Comparing crystals that contain gallium by minimum direct gaps

For 17 crystals that contain gallium, the table gives the minimum direct gaps as calculated with rSCAN. The calculations were run in GPAW. Before these calculations, the structures had been relaxed with a different method, PBEsol. The mean atomic mass in the table is not a result of the calculations. It follows directly from the chemical formula.

| crystal | structure | mean atomic mass (u) | minimum direct gap (eV) |
|---|---|---|---|
| Al4GaInN6 | Cm | 31.38 | 2.9 |
| AlGa3O6 | Cm | 33.21 | 3.6 |
| Sc2AlGa3N6 | P3m1 | 34.18 | 2.4 |
| AlGa2InO6 | P-3m1 | 37.72 | 2.8 |
| GaAlP2 | Pmn2_1 | 39.66 | 1.9 |
| YGa2InO6 | P-3m1 | 43.92 | 2.8 |
| GaInO3 | R-3 | 46.51 | 2.6 |
| AlGaInP3 | Cm | 50.74 | 2.0 |
| GaInCdO4 | R3m | 51.56 | 1.2 |
| GaInN2 | P-4m2 | 53.14 | 0.7 |
| Lu2AlGaO6 | R3 | 54.26 | 5.2 |
| AlGa7As5P3 | Pm | 61.41 | 1.5 |
| GaInP2 | P-4m2 | 61.62 | 1.4 |
| GaAlAs2 | P3m1 | 61.64 | 1.2 |
| AlGaSbAs | R3m | 73.35 | 0.9 |
| Ga4Sb2AsP | Cm | 78.54 | 0.6 |
| AlGa2Sb3 | I-4m2 | 88.62 | 0.8 |

- Of the crystals in the table, Lu2AlGaO6 has the largest minimum direct gap, at 5.2 eV, and Ga4Sb2AsP has the smallest, at 0.6 eV.
- Across most of the table, the crystals with a larger minimum direct gap are the ones with a lower mean atomic mass.
- This does not hold for Lu2AlGaO6 and Sc2AlGa3N6. Although Lu2AlGaO6 has the larger minimum direct gap of the two (5.2 eV against 2.4 eV), its mean atomic mass is higher, at 54.26 u against 34.18 u.
- Likewise, GaAlAs2 has a larger minimum direct gap than GaInN2 (1.2 eV and 0.7 eV), while its mean atomic mass is higher than that of GaInN2 (61.64 u and 53.14 u).
- If only the 6 crystals that contain oxygen are considered, the mean minimum direct gap is 3.0 eV. The remaining crystals give a mean of 1.5 eV.